Calculations with r2SCAN+rVV10 in the unnamed plane-wave code gave effective electron mass and maximum zone-centre phonon frequency without LO shift for 9 crystals of four elements, as tabulated below.

```
crystal,electron mass (mₑ),"max. phonon at Γ, no LO shift (cm⁻¹)"
LiH3CO3 (Pna2_1),2.885,3485
YTaPb2O6 (Amm2),0.419,796
WMoSe2S2 (P-6m2),0.412,429
Cs2Pb2I3Cl3 (P-4m2),0.412,219
Mg2TaAlO6 (Fm-3m),0.345,986
MgZnGe2O6 (R3),0.302,716
TaInGe2O6 (P4/mmm),0.285,832
YAlBN3 (P3m1),0.264,1067
GaIn3Se3S (Pm),0.135,303
```

Across these crystals, maximum zone-centre phonon frequency without LO shift and effective electron mass vary without a clear connection. Effective electron mass is largest for LiH3CO3 (2.885 mₑ) and smallest for GaIn3Se3S (0.135 mₑ).